All values in the table are calculated results: the volume per atom and Young's modulus of 18 crystals of four elements, obtained with PET-OMAD-S in UPET.

```
crystal      structure  volume per atom (Å³)  Young's modulus (GPa)
AlCo2CuO4         C2/m                 9.788                 209.37
Zr3TaSi2Ge2       Fmmm                17.544                 107.55
GaIn3As2P2          Pm                25.338                  75.37
TaWBC            P-6m2                12.993                 218.72
YSc2In2N5         Immm                12.383                 254.89
YNb2V4Sn6         C222                18.968                 192.11
Lu3ScAu4Sn4      P-43m                23.256                 104.97
MgZnAu2Pt8          Cm                15.251                 149.40
Na2Cd3Se2S2       Cmm2                26.034                  34.63
Al3InHg2Se8         C2                25.891                  48.48
LiSiGeN3            Cm                10.403                 240.31
HfTi2TaSi4          Pm                15.128                 248.46
Sc4Al2InN7          Cm                10.564                 331.56
Sn2Pb6Se7S        Imm2                27.667                  54.83
ZrHfTi2N4          R3m                10.453                 371.84
Mg5TeSe3S           Cm                20.781                  97.77
In3SbAsP          Imm2                29.227                  59.35
Al2GaInS6           Cm                19.852                  84.98
```

Crystals with a higher Young's modulus mostly have a smaller volume per atom. This does not hold for YSc2In2N5 and AlCo2CuO4, though: the Young's modulus of YSc2In2N5 is higher (254.89 GPa compared with 209.37 GPa), yet its volume per atom is larger than that of AlCo2CuO4 (12.383 Å³ compared with 9.788 Å³).

For the 4 crystals in the table that contain nitrogen, the mean Young's modulus comes to 299.65 GPa. For all the others it is 120.43 GPa. The Young's modulus ranges from 34.63 GPa for Na2Cd3Se2S2 up to 371.84 GPa for ZrHfTi2N4.